# Computed band gap and effective hole mass for crystals that contain oxygen

For 9 crystals that contain oxygen, the table gives the band gap and effective hole mass obtained from PBE calculations in CP2K. Before these calculations, all structures were relaxed with r2SCAN.

```
crystal             band gap (eV)  hole mass (mₑ)
CaCdC2O6 (P2_1/c)           3.856             2.9
K3VO4 (I-42m)               3.768             5.7
GeO2 (Pccn)                 3.301             2.7
Si2GeSnO8 (P3m1)            2.998             2.1
TaNb2AsO10 (Amm2)           2.981             1.9
Ba4NbInO8 (C2/m)            2.590             1.7
TaNb3Al4O16 (Immm)          1.436             1.7
Hf3SnO8 (Pm-3m)             0.549             1.3
ZnGeO2 (R-3m)               0.448             0.6
```

At 5.7 mₑ, the effective hole mass of K3VO4 is the largest in the set. That of ZnGeO2, 0.6 mₑ, is the smallest. The effective hole mass and the band gap tend to rise together: crystals with a larger effective hole mass mostly show a larger band gap. The tendency does not hold for K3VO4 and CaCdC2O6. Of the two, K3VO4 has the larger effective hole mass (5.7 mₑ against 2.9 mₑ), while its band gap is smaller: 3.768 eV against 3.856 eV.